### Calculated band gap and formation energy of crystals of space group C2/m that contain mercury

The following table gathers calculated band gap and formation energy for 10 crystals of space group C2/m that contain mercury. The calculations were performed in the unnamed plane-wave code at the PBEsol level.

| crystal | band gap (eV) | formation energy (eV/atom) |
|---|---|---|
| Ga2HgSe2 | 1.013 | -0.3892 |
| Mg2CdHg3O6 | 1.389 | -1.2980 |
| BaMg2Hg3O6 | 2.056 | -1.5623 |
| Hg3Sn | 0.000 | 0.0036 |
| MgHg2 | 0.000 | -0.1985 |
| ZnCdHgO3 | 0.187 | -0.8999 |
| Mg2CuHg3O6 | 0.000 | -1.1630 |
| Mg2ZnHg3O6 | 1.482 | -1.3450 |
| Hg8Te4Se3S | 0.000 | -0.0714 |
| FeHg13 | 0.000 | 0.0965 |

Of the crystals in the table, FeHg13 has the highest formation energy, at 0.0965 eV/atom, and BaMg2Hg3O6 the lowest, at -1.5623 eV/atom. On the whole, crystals with a larger band gap have a lower formation energy, though the tendency is not without exceptions.

Compare Ga2HgSe2 with Mg2CuHg3O6. With 1.013 eV against 0.000 eV, Ga2HgSe2 has a larger band gap, yet its formation energy of -0.3892 eV/atom is higher than the -1.1630 eV/atom of Mg2CuHg3O6. A mean formation energy of -1.2536 eV/atom is found for the 5 crystals that contain oxygen, and one of -0.1118 eV/atom for the remaining crystals. Band gaps calculated with PBEsol are usually smaller than measured ones.